The table lists the surface energy and mean nearest-neighbour distance of 11 films that contain tin, calculated with SevenNet-l3i5 in SevenNet 0.13.0.

```
crystal          crystal structure    film  surface energy (J/m²)  mean nearest-neighbour distance (Å)
ZnCdNiSn(11-20)               P3m1   6.3 Å                    0.7                                2.530
LiSn(110)                     P2/m  10.8 Å                    0.3                                2.973
Zn2SnO4(010)                  Pbam   9.7 Å                    0.4                                1.962
Mg2SnS3(010)                  Immm   8.2 Å                    0.2                                2.630
Mn3Sn(0001)               P6_3/mmc   6.5 Å                    1.2                                2.719
ThCo2Sn2(100)               P4/nmm   6.6 Å                    1.1                                2.584
SnO2(100)                   rutile   7.2 Å                    1.1                                2.050
Si2GeSnC2(100)                Imm2   7.8 Å                    1.3                                2.028
ScAuSn(110)           half-Heusler  11.5 Å                    0.8                                2.773
Cd2SiSnP4(100)                 I-4  14.4 Å                    0.6                                2.372
ZnSnO3(001)                   C2/m  15.1 Å                    0.8                                1.993
```

The highest surface energy belongs to Si2GeSnC2(100) and the lowest surface energy to Mg2SnS3(010). Sorting by surface energy leaves the mean nearest-neighbour distance without a recognizable pattern.